# Crystals that contain aluminium compared by elastic constant C11, effective hole mass and elastic constant C44

This table covers 12 crystals that contain aluminium. Its columns give the elastic constant C11, effective hole mass and elastic constant C44, computed with r2SCAN using the unnamed code.

| crystal | structure | C11 (GPa) | hole mass (mₑ) | C44 (GPa) |
|---|---|---|---|---|
| ScAl3Ga2N6 | P3m1 | 346.0 | 0.748 | 69 |
| Al2AsP | P-4m2 | 157.1 | 0.318 | 62 |
| Al3GaIn2Sb6 | P3m1 | 91.7 | 0.134 | 23 |
| LaLuAl2O6 | P-3m1 | 217.2 | 2.057 | 126 |
| InAlN2 | P3m1 | 273.8 | 0.583 | 63 |
| Al4SbAs2P | P-42m | 111.7 | 0.260 | 55 |
| LuAl3O6 | R3 | 409.8 | 2.450 | 108 |
| AlAs | wurtzite | 140.2 | 0.328 | 36 |
| Al5AsP4 | I-4 | 144.2 | 0.348 | 65 |
| Lu3AlO6 | R-3 | 312.1 | 2.076 | 76 |
| Al2GaInO6 | R3 | 420.9 | 1.679 | 104 |
| AlIn3Sb3As | R3m | 89.7 | 0.314 | 23 |

In the table, LuAl3O6 has the largest effective hole mass. That value is 2.450 mₑ. At the other end sits Al3GaIn2Sb6, with 0.134 mₑ. Now compare the effective hole mass with the elastic constant C44. Crystals whose effective hole mass is larger mostly have a higher elastic constant C44 too. This is a tendency, not a strict rule. InAlN2 and Al5AsP4 break the pattern. The effective hole mass of InAlN2 is larger: 0.583 mₑ against 0.348 mₑ. But its elastic constant C44 is lower: 63 GPa against 65 GPa. Now split the table. 4 crystals contain oxygen. Their mean effective hole mass is 2.066 mₑ. The others average 0.379 mₑ.